# Computed bulk modulus, formation energy and band gap of crystals of space group Amm2 that contain aluminium

Here 15 crystals of space group Amm2 that contain aluminium are listed with bulk modulus, formation energy and band gap. These values were calculated in VASP with PBEsol. Measured band gaps are usually larger than those from PBEsol.

\begin{tabular}{lrrr}
\hline
crystal & bulk modulus (GPa) & formation energy (eV/atom) & band gap (eV) \\
\hline
TiAl4Mo & 132.9 & -0.2984 & 0.0 \\
TiTaAl4 & 129.9 & -0.3413 & 0.0 \\
Al3BP3N & 119.4 & -0.5800 & 0.0 \\
Al2GaBP3N & 116.2 & -0.4684 & 0.0 \\
AlIn3O4 & 95.8 & -1.6666 & 1.2 \\
Al2Ga2AsP3 & 81.9 & -0.4503 & 1.2 \\
Al4As3P & 75.8 & -0.4647 & 1.2 \\
Al3InAs3P & 70.9 & -0.3876 & 1.3 \\
Al2In2As3P & 66.6 & -0.3160 & 0.8 \\
Mg3Al5 & 60.1 & 0.0222 & 0.0 \\
Al4Sb3P & 59.2 & -0.1698 & 0.3 \\
Al3GaSb3P & 57.3 & -0.1424 & 0.0 \\
Al4Sb3As & 57.1 & -0.1642 & 0.4 \\
Al3GaSb3As & 55.7 & -0.1466 & 0.0 \\
Mg5Al3 & 51.0 & 0.0178 & 0.0 \\
\hline
\end{tabular}

A higher bulk modulus mostly goes with a lower formation energy. This is a tendency, not a strict rule. One exception is TiAl4Mo. Its bulk modulus of 132.9 GPa exceeds the 75.8 GPa of Al4As3P. Its formation energy, -0.2984 eV/atom, is nevertheless higher than the -0.4647 eV/atom of Al4As3P. The comparison of TiTaAl4 with AlIn3O4 gives one more exception. The bulk modulus is 129.9 GPa for TiTaAl4 and 95.8 GPa for AlIn3O4, so TiTaAl4 has the higher value. The formation energy is -0.3413 eV/atom for TiTaAl4 and -1.6666 eV/atom for AlIn3O4, which makes it higher for TiTaAl4.